**Calculated formation energy and band gap, crystals that contain fluorine**

For 16 crystals that contain fluorine I ran PBEsol calculations in GPAW. The table gives the resulting formation energy and band gap.

```
crystal                    formation energy (eV/atom)  band gap (eV)
Mg2NF (R3m)                                   −1.4811           0.00
TlH2F (P4/mmm)                                −0.3160           0.00
KVTl2F6 (Fm-3m)                               −2.3682           0.00
TiCdH3F3 (Pmmm)                               −1.4116           0.00
Ru2NClF2 (Pmmm)                               −0.5896           0.00
MgHgF3 (cubic perovskite)                     −2.3856           0.00
KAgF3 (cubic perovskite)                      −1.8283           0.00
Mn3FeF8 (P2/m)                                −2.0855           0.19
Mn3NiF8 (P2/m)                                −2.0444           0.68
AgBiF4 (Cmmm)                                 −1.7962           1.47
BaPbF6 (R-3m)                                 −2.7110           3.04
CaSnF4 (R-3m)                                 −3.0423           3.32
ZrHfN2F2 (P-4m2)                              −2.3979           3.37
BiF3 (Fm-3m)                                  −2.2004           4.09
CaCdF4 (R-3m)                                 −3.0461           4.33
CsNaSnF6 (P3m1)                               −2.6785           5.27
```

Crystals with a larger band gap mostly have a lower formation energy. AgBiF4 and MgHgF3 go against this. AgBiF4 has the larger band gap (1.47 eV against 0.00 eV), yet its formation energy is higher: −1.7962 eV/atom against −2.3856 eV/atom. The tendency fails likewise for Mn3NiF8 and KVTl2F6. Of the two, Mn3NiF8 has the larger band gap (0.68 eV versus 0.00 eV), but its formation energy is higher, at −2.0444 eV/atom versus −2.3682 eV/atom.